Densities of states near the Fermi level of crystals of 5 elements

The densities of states near the Fermi level given here for 10 crystals of 5 elements are results of PBE calculations run in CP2K 2026.2. Before these calculations, the structures were relaxed with PBEsol. Unlike the other columns, the mean atomic mass is not calculated but taken from the formula.

```
crystal,structure,DOS within 0.2 eV of the Fermi level (states/eV per atom),mean atomic mass (u)
VNi2Pt3SiGe2,Pm,0.60,103
SrCaHfNbO6,I-4,0.28,50
Ni2PdPtSi2Ge2,Pm,0.25,78
KLaHfBiO6,F-43m,0.21,66
BaSrTiNbO6,F-43m,0.21,46
BaSrZrNbO6,F-43m,0.20,51
KLaTiNbO6,F-43m,0.20,41
KLaTiBiO6,F-43m,0.19,53
SiGe3SnPb2C,Amm2,0.13,99
ZnCd5BiAsP2,Amm2,0.09,97
```

- The density of states near the Fermi level and the mean atomic mass appear unrelated across these crystals.
- The density of states near the Fermi level ranges from 0.09 states/eV per atom for ZnCd5BiAsP2 to 0.60 states/eV per atom for VNi2Pt3SiGe2.
- Averaged over the 3 crystals that contain germanium, the density of states near the Fermi level is 0.33 states/eV per atom. The remaining crystals average 0.20 states/eV per atom.